### Computed maximum zone-centre phonon frequency without LO shift, formation energy and volume per atom for crystals that contain silver

Calculations with PET-OMat-S in UPET gave the maximum zone-centre phonon frequency without LO shift, formation energy and volume per atom of 12 crystals that contain silver, which are listed in the table. No calculation was needed for the mean atomic mass, which followed from the formula.

```
crystal        structure  mean atomic mass (u)  max. phonon at Γ, no LO shift (cm⁻¹)  formation energy (eV/atom)  volume per atom (Å³)
Al4CoNi2Ag        P4/mmm                 49.01                                 336.3                      -0.438                  13.0
Cu2Ag             P4/nmm                 78.32                                 220.2                       0.158                  14.4
NbAgIrMo            Pmm2                122.24                                 234.6                       0.060                  16.2
Ag3W5               C2/m                155.35                                 205.4                       0.638                  16.6
ZnAg6Si             Pmm2                 92.59                                 224.7                       0.055                  17.1
Sc5NiAg4          P4/mmm                 71.50                                 241.8                      -0.322                  19.4
Zn3Ag3Sn2           Pmm2                 94.65                                 160.6                       0.039                  19.6
InCuAgSn              Pm                101.24                                 178.8                       0.051                  21.1
AgAuPdSn            P3m1                132.49                                 172.7                       0.026                  21.5
SrAg4SbP             R3m                 95.98                                 200.4                      -0.276                  22.1
MgAgSb      half-Heusler                 84.64                                 165.9                      -0.220                  23.5
Tl5AgSe3           P-62m                151.85                                 163.0                      -0.241                  32.7
```

Crystals with a higher maximum zone-centre phonon frequency without LO shift mostly had a smaller volume per atom. Against this, Sc5NiAg4 had a higher maximum zone-centre phonon frequency without LO shift than Cu2Ag (241.8 cm⁻¹ and 220.2 cm⁻¹), while its volume per atom was larger (19.4 Å³ and 14.4 Å³).